**A table of Fermi velocity, formation energy, mean nearest-neighbour distance and density for crystals of space group P3m1 that contain carbon**

The table gives calculated Fermi velocity, formation energy, mean nearest-neighbour distance and density for 6 crystals of space group P3m1 that contain carbon. The calculations were done in ABINIT 10.8.3 at the PBEsol level.

```
crystal  mean Fermi velocity (×10⁵ m/s)  formation energy (eV/atom)  mean nearest-neighbour distance (Å)  density (g/cm³)
WMoC2                             3.407                      0.4576                                 1.97             10.2
HfWC                              2.249                     −0.4625                                 2.17             15.0
HfMoC                             2.189                     −0.4772                                 2.17             11.5
HfTaC                             3.029                     −0.6451                                 2.21             14.1
TaWC2                             3.711                      0.3242                                 2.02             12.3
RuWC2                             3.000                      0.5940                                 1.96             10.6
```

Looking at the formation energy, the two ends are RuWC2 (0.5940 eV/atom) and HfTaC (−0.6451 eV/atom). When we compare the mean nearest-neighbour distance with the formation energy, we see that a larger mean nearest-neighbour distance usually comes with a lower formation energy. We split the table into the 3 crystals that contain hafnium and the others. The mean formation energy is −0.5283 eV/atom for the first group and 0.4586 eV/atom for the second.